**Computed effective hole mass, effective electron mass and minimum direct gap, crystals of three elements**

The table lists effective hole mass, effective electron mass and minimum direct gap for 12 crystals of three elements, calculated with revPBE+D3(BJ) in CP2K. Structures were relaxed beforehand with PBEsol. Unlike the other columns, the mean atomic mass needs no calculation: the formula fixes it.

\begin{tabular}{lrrrr}
\hline
crystal & hole mass (mₑ) & electron mass (mₑ) & mean atomic mass (u) & minimum direct gap (eV) \\
\hline
GaInN2 (Cm) & 0.20 & 0.08 & 53.14 & 0.57 \\
Al5SbAs4 (R3m) & 0.29 & 0.33 & 55.64 & 0.79 \\
Al3Sb2P (I-4m2) & 0.22 & 0.18 & 59.24 & 0.92 \\
Ge3SnO8 (Cmmm) & 1.46 & 0.20 & 38.72 & 1.05 \\
SrGa2As2 (P2\_1/c) & 0.58 & 0.33 & 75.38 & 1.28 \\
Cs3Sb2Cl9 (P321) & 0.91 & 0.93 & 68.66 & 2.31 \\
Li4HN (I4\_1/a) & 2.54 & 0.62 & 7.13 & 2.57 \\
Lu2ZnO4 (I4/mmm) & 0.70 & 0.35 & 68.47 & 2.97 \\
Lu2MgO4 (I4/mmm) & 1.33 & 0.36 & 62.61 & 3.58 \\
Si3SnO8 (C2) & 3.55 & 0.82 & 27.58 & 3.72 \\
Mg3H2Cl4 (I4/mmm) & 1.21 & 0.38 & 24.08 & 3.87 \\
LaLuO3 (R-3c) & 0.93 & 0.58 & 72.38 & 4.02 \\
\hline
\end{tabular}

The effective hole mass ranges from 0.20 mₑ for GaInN2 to 3.55 mₑ for Si3SnO8. In most cases a larger effective hole mass comes with a larger effective electron mass. Not every pair follows this. For Ge3SnO8 the effective hole mass is 1.46 mₑ, for Cs3Sb2Cl9 it is 0.91 mₑ, yet the effective electron mass of Ge3SnO8, at 0.20 mₑ, is smaller than the 0.93 mₑ of Cs3Sb2Cl9. Lu2MgO4 against LaLuO3 breaks the tendency too. The effective hole mass of Lu2MgO4 is larger (1.33 mₑ vs. 0.93 mₑ), but its effective electron mass, 0.36 mₑ, is smaller than the 0.58 mₑ of LaLuO3. Averaged over the 3 crystals that contain antimony, the effective hole mass is 0.47 mₑ, against 1.39 mₑ for the remaining ones.